## Density and mean nearest-neighbour distance of crystals that contain strontium

The values in this table are calculated density and mean nearest-neighbour distance for 8 crystals that contain strontium, obtained with PET-MAD-S 1.6 as implemented in UPET. Mean atomic masses come from the formulas, not from the calculations.

```
crystal              density (g/cm³)  mean nearest-neighbour distance (Å)  mean atomic mass (u)
SrHfBi2Sb4 (P4/mmm)              8.7                               3.2481                 146.4
SrHfCu2Sb4 (P4mm)                7.9                               2.8561                 110.0
SrYIr4C4 (F222)                 11.5                               2.1611                  99.3
SrGa2In2 (Imm2)                  6.1                               2.8571                  91.3
Sr2Cu2SiGe (Pmm2)                4.8                               2.6858                  67.2
BaSrZr2S6 (P-6m2)                4.0                               2.7294                  60.0
SrTi2PbO6 (P4/mmm)               6.7                               2.1190                  48.7
Sr4ZrTi3O12 (Pmmm)               5.2                               2.1093                  38.9
```

A higher density is, as a rule, accompanied by a higher mean atomic mass. Compare SrTi2PbO6 and Sr2Cu2SiGe: the density is 6.7 g/cm³ for SrTi2PbO6 and 4.8 g/cm³ for Sr2Cu2SiGe, while the mean atomic mass is 48.7 u and 67.2 u. So the crystal with the higher density here has the lower mean atomic mass. The volume per atom of Sr2Cu2SiGe is 23.02 Å³, against 12.03 Å³ for SrTi2PbO6. This explains why Sr2Cu2SiGe is the less dense crystal despite its heavier atoms, since density is mean atomic mass over volume per atom. The highest density in the table belongs to SrYIr4C4, at 11.5 g/cm³, and the lowest to BaSrZr2S6, at 4.0 g/cm³.